Table of volume per atom and maximum zone-centre phonon frequency without LO shift for crystals of space group P3m1

Here we report calculated volume per atom and maximum zone-centre phonon frequency without LO shift for 10 crystals of space group P3m1. All values come from r2SCAN calculations run in the unnamed code.

```
crystal,volume per atom (Å³),"max. phonon at Γ, no LO shift (cm⁻¹)"
AlGa3In2N6,12.6,801
InCuPd2,15.9,228
ZnCdTe2,31.9,189
ZrSi7C8,11.0,932
MgZn2Te3,30.2,277
AlInSbN,21.6,675
Pb6TeSe5,37.1,149
B2PN,8.8,968
Si2GeC,15.2,720
SiSn,27.2,351
```

Broadly, where the maximum zone-centre phonon frequency without LO shift is higher, the volume per atom is smaller. One exception is given by SiSn and InCuPd2: the maximum zone-centre phonon frequency without LO shift is higher for SiSn (351 cm⁻¹) than for InCuPd2 (228 cm⁻¹), while the volume per atom is larger for SiSn (27.2 Å³) than for InCuPd2 (15.9 Å³).